Crystals of space group R3m that contain phosphorus compared by minimum direct gap, effective hole mass and lattice parameter a

We calculate the minimum direct gap, effective hole mass and lattice parameter a of 6 crystals of space group R3m that contain phosphorus with HSE06 in the unnamed code and collect the values in the table below.

| crystal | minimum direct gap (eV) | hole mass (mₑ) | a (Å) |
|---|---|---|---|
| ZnSnAsP | 0.553 | 0.160 | 4.074 |
| Al5Sb3P2 | 1.038 | 0.253 | 4.161 |
| Ga3In2P5 | 1.635 | 0.257 | 3.985 |
| AlGa4P4N | 0.918 | 0.271 | 3.720 |
| MgSnAsP | 0.439 | 0.202 | 4.203 |
| Al2In3P5 | 2.046 | 0.285 | 4.050 |

In most pairs of crystals, the one with the larger effective hole mass also has the larger minimum direct gap. AlGa4P4N and Al5Sb3P2 go against this tendency: AlGa4P4N has the larger effective hole mass (0.271 mₑ against 0.253 mₑ), yet its minimum direct gap is smaller (0.918 eV against 1.038 eV). Of all entries, Al2In3P5 reaches the largest effective hole mass (0.285 mₑ), while ZnSnAsP stays at the smallest (0.160 mₑ). The 3 crystals that contain aluminium have a mean effective hole mass of 0.270 mₑ, the others one of 0.206 mₑ.